# Calculated defect formation energy and maximum shift of a host atom for point defects in crystals that contain arsenic

For 8 point defects in crystals that contain arsenic, the defect formation energy and maximum shift of a host atom were calculated with PET-OMat-S in UPET 0.3.1 and collected in the table below.

| crystal | crystal structure | defect | defect formation energy (eV) | max. shift of a host atom (Å) |
|---|---|---|---|---|
| TaSiAs | P4/nmm | H interstitial, cell of 25 atoms | 1.24 | 0.12 |
| AlGa2SbAs2 | Cm | Ga interstitial, cell of 37 atoms | 1.26 | 0.15 |
| ZrPdAs | P-62m | Pd-on-Zr antisite, cell of 27 atoms | 1.45 | 0.07 |
| Tl3AsSe3 | R3m | As-on-Tl antisite, cell of 28 atoms | 1.62 | 0.40 |
| Ga3As2P | Imm2 | P-on-Ga antisite (next to 3 As and 1 P), cell of 30 atoms | 2.38 | 0.05 |
| Ga2AsP | C2 | As vacancy (site 3 of 3), cell of 35 atoms | 3.01 | 0.24 |
| KMgAs | P4/nmm | As vacancy, cell of 23 atoms | 3.14 | 0.08 |
| Ca2AsCl | P3m1 | Ca vacancy (4-fold site), +1.5% biaxial strain in the (0001) plane, cell of 35 atoms | 4.06 | 0.10 |

The defect formation energy and the maximum shift of a host atom showed no evident connection among these crystals. No crystal in the table exceeded the Ca vacancy in Ca2AsCl in defect formation energy, which came to 4.06 eV, and none fell below the H interstitial in TaSiAs, at 1.24 eV.

All defects were neutral. Their energies referred to atoms exchanged with the pure elements.